The values below are calculated, not measured. They give the gap between filled and empty levels and maximum atomic spin moment of 8 tin-doped crystals, from r2SCAN runs in VASP. We did not relax the structures again. They had been relaxed with PBEsol before.

| crystal | crystal structure | defect | gap between filled and empty levels (eV) | max. spin moment of an atom (μB) |
|---|---|---|---|---|
| MoPO5 | P4/n | Sn-doped, cell of 28 atoms | 0.000 | 0.646 |
| K3Li3AsP | R3m | Sn-doped, cell of 32 atoms | 0.000 | 0.385 |
| Al2SiO5 | Pnma | Sn-doped, cell of 32 atoms | 0.813 | 0.366 |
| Al3GaO6 | R3 | Sn-doped, cell of 40 atoms | 0.049 | 0.339 |
| ScAlGa2O6 | R3 | Sn-doped, cell of 40 atoms | 0.000 | 0.313 |
| MgAl2O4 | R3m | Sn-doped, cell of 28 atoms | 0.022 | 0.309 |
| Al2GaInO6 | R3 | Sn-doped, cell of 40 atoms | 0.000 | 0.306 |
| AlN | wurtzite | Sn-doped, cell of 36 atoms | 0.120 | 0.177 |

The maximum atomic spin moment does not follow the gap between filled and empty levels in any clear way here. The maximum atomic spin moment is largest for Sn-doped MoPO5 (0.646 μB) and smallest for Sn-doped AlN (0.177 μB).